This table collects calculated values for 9 crystals that contain sulfur. The properties shown are density and net spin moment per atom, and every value comes from PBE+D3(BJ) calculations in VASP.

```
crystal            density (g/cm³)  net moment per atom (μB)
VBiS4 (P2/m)                   5.3                       0.0
NbRe3Se4S4 (P3m1)              8.1                       0.0
TiVS4 (P2/m)                   3.7                       0.1
Hf2VS6 (P-3m1)                 5.6                       0.1
VWS4 (P-6m2)                   5.9                       0.1
V2WMoS8 (P3m1)                 5.2                       0.1
VSnTe2S2 (P-6m2)               6.0                       0.1
ZrVSeS3 (P3m1)                 4.4                       0.2
Fe4Te3S (I4mm)                 6.9                       0.9
```

In this table, the net spin moment per atom and the density do not seem to be related in any clear way. Of all the crystals in the table, NbRe3Se4S4 has the highest density, at 8.1 g/cm³, and TiVS4 has the lowest density, at 3.7 g/cm³.